**Lattice parameter b, mean nearest-neighbour distance, static permittivity and electronic permittivity computed for crystals of space group P2 that contain oxygen**

This entry recorded the lattice parameter b, mean nearest-neighbour distance, static permittivity and electronic permittivity of 12 crystals of space group P2 that contain oxygen. All values were calculated at the PBE level with VASP.

```
crystal,b (Å),mean nearest-neighbour distance (Å),static relative permittivity,electronic relative permittivity
SiGe3O8,5.331,1.84,14.4,4.34
HfSn3O8,5.807,2.06,14.9,4.69
SiGe2SnO8,5.427,1.85,15.7,4.48
MgZnW2O8,5.780,1.89,17.1,4.81
HfSiGe2O8,5.318,1.84,18.4,4.55
HfSi3O8,5.147,1.79,18.6,4.03
ZrHfTiGeO8,5.494,1.95,19.3,4.82
HfSiGeSnO8,5.526,1.89,19.8,4.56
ZrHf2TiO8,5.601,2.02,23.0,4.74
Sc2TaNbO8,5.755,1.96,26.7,5.25
Zr3HfO8,5.797,2.05,27.5,4.97
HfTi3O8,5.630,1.91,68.9,6.59
```

Crystals with a larger mean nearest-neighbour distance tended to have a larger lattice parameter b as well. The tendency did not hold for ZrHf2TiO8 and MgZnW2O8. With a larger mean nearest-neighbour distance (2.02 Å against 1.89 Å), ZrHf2TiO8 nevertheless had the smaller lattice parameter b of the two (5.601 Å against 5.780 Å). The largest mean nearest-neighbour distance was calculated for HfSn3O8, at 2.06 Å, and the smallest mean nearest-neighbour distance for HfSi3O8, at 1.79 Å.

These calculations gave no evidence on whether all the crystals can be made, and some are known only on paper.